## Computed work function and density of states near the Fermi level for films that contain tantalum

The table lists the calculated work function and density of states near the Fermi level of 6 films that contain tantalum, obtained with PW91 in SIESTA. Prior to these calculations, the structures were relaxed with PBE.

\begin{tabular}{lrrrr}
\hline
crystal & crystal structure & film & work function (eV) & DOS within 0.2 eV of the Fermi level (states/eV per atom) \\
\hline
TaN(10-10) & P-62m & 10.6 Å & 3.5 & 0.43 \\
Ta2NbRu3(110) & P4/mmm & 6.5 Å & 4.3 & 0.78 \\
TiTaSi2(100) & – & 7 Å, Ta at the surface & 3.8 & 0.68 \\
TaMo4(010) & Fmmm & 6.8 Å & 4.4 & 0.97 \\
TaW2(001) & Fmmm & 6.8 Å & 4.6 & 0.92 \\
TaWSi4(100) & C2/m & 16.0 Å & 4.2 & 0.43 \\
\hline
\end{tabular}

The crystals with a higher density of states near the Fermi level mostly also have a larger work function. Against this tendency, TiTaSi2(100) has a higher density of states near the Fermi level than TaWSi4(100) (0.68 states/eV per atom and 0.43 states/eV per atom) and still a smaller work function (3.8 eV and 4.2 eV).